For 11 crystals that contain indium, the minimum direct gaps were calculated with WC using SIESTA, and the results are given below. Structures used here come from an earlier relaxation with r2SCAN. The mean atomic mass is not a calculated result but follows from the formula.

```
crystal        structure  minimum direct gap (eV)  mean atomic mass (u)
Al5InN6             P2/m                     3.53                 27.81
Sc4InN5           I4/mmm                     0.16                 36.47
Sc3Ga2InN6          P3m1                     1.56                 39.43
AlGaIn2N4            I-4                     1.05                 47.80
YAlIn2N4             I-4                     1.64                 50.19
Y2AlIn3N6             Cm                     0.50                 52.77
AlGaIn2P4             Cm                     1.23                 56.28
Al3GaIn2As3P3         Cm                     1.36                 58.17
ZnIn4P4S             R3m                     0.58                 68.06
In2PbO4             Ama2                     2.51                 71.55
AlGaIn2As4            Cm                     0.22                 78.25
```

No clear connection between the minimum direct gap and the mean atomic mass appears in these data. At 3.53 eV, the minimum direct gap of Al5InN6 is the largest in the table. The smallest is that of Sc4InN5, at 0.16 eV.